The table lists the substitution energy, distance to the site's neighbours and change in volume per atom of 17 aluminium-doped crystals that contain silicon. All values were calculated with PET-MAD-S 1.6 in UPET.

```
crystal    crystal structure                      defect  substitution energy (eV)  mean distance to neighbours (Å)  change in volume (%)
ZnSiSb2                  R3m  Al-doped, cell of 52 atoms                     -0.99                             2.71                  0.08
HfTiSi2               Pmn2_1  Al-doped, cell of 32 atoms                      0.73                             2.67                  0.70
CaMg7Si4               P-43m  Al-doped, cell of 24 atoms                      0.82                             2.66                 -1.50
W2MoSi6                 C2/m  Al-doped, cell of 27 atoms                     -0.02                             2.63                  0.60
LaSi                    Pnma  Al-doped, cell of 32 atoms                      0.67                             2.58                  0.93
SiGe2Sn3                P3m1  Al-doped, cell of 24 atoms                     -0.11                             2.55                 -1.98
CdSiAs2                I-42d  Al-doped, cell of 32 atoms                      0.01                             2.53                 -0.89
SiGe3Sn2                P3m1  Al-doped, cell of 36 atoms                     -0.35                             2.51                 -1.50
NbReSi                 P-62m  Al-doped, cell of 27 atoms                      0.68                             2.48                  0.37
SiGe5                  I-4m2  Al-doped, cell of 30 atoms                     -0.09                             2.46                  0.69
Si13Ge3                   Cm  Al-doped, cell of 32 atoms                      0.54                             2.41                  0.94
YNi2Si2               I4/mmm  Al-doped, cell of 25 atoms                      0.75                             2.39                  0.99
Si2GeSnC2               P3m1  Al-doped, cell of 24 atoms                      0.57                             2.37                 -0.19
Si4GeC2                  R3m  Al-doped, cell of 42 atoms                      0.95                             2.34                 -0.05
TaSiC2                  P3m1  Al-doped, cell of 48 atoms                      0.03                             2.02                  0.58
Si3Ge2C                   Cm  Al-doped, cell of 36 atoms                     -0.21                             2.00                  0.29
SiGeSn2O8               Imm2  Al-doped, cell of 48 atoms                     -2.43                             1.92                 -1.52
```

No clear tendency links the substitution energy to the distance to the site's neighbours here. Split the table into the 4 crystals that contain carbon and the others. The mean distance to the site's neighbours is 2.18 Å in the first group. It is 2.50 Å in the second. The largest distance to the site's neighbours in the table belongs to Al-doped ZnSiSb2, with 2.71 Å. The smallest belongs to Al-doped SiGeSn2O8, with 1.92 Å.

Defect charge: neutral. Reference for exchanged atoms: the pure elements.